This table holds calculated densities of states near the Fermi level for 10 crystals of space group P3m1. The calculations used LDA as implemented in FLEUR. All structures had been relaxed with PBE+D3(BJ) prior to the calculations. The column of mean atomic mass comes from the chemical formula alone.

```
crystal    mean atomic mass (u)  DOS within 0.2 eV of the Fermi level (states/eV per atom)
NbMoSe3S                   76.3                                                      0.488
Nb2TeSeS2                  76.1                                                      1.045
ReSnSe3S                   95.6                                                      0.581
NbReSe2S2                  83.5                                                      0.804
HfPtSe3S                  107.1                                                      0.130
MoSnSe2S2                  72.8                                                      0.269
SnTeS                      92.8                                                      0.356
TiTeSe                     84.8                                                      0.432
NbMoSe2S2                  68.5                                                      0.475
TiTeS                      69.2                                                      0.450
```

The density of states near the Fermi level and the mean atomic mass show no consistent connection here.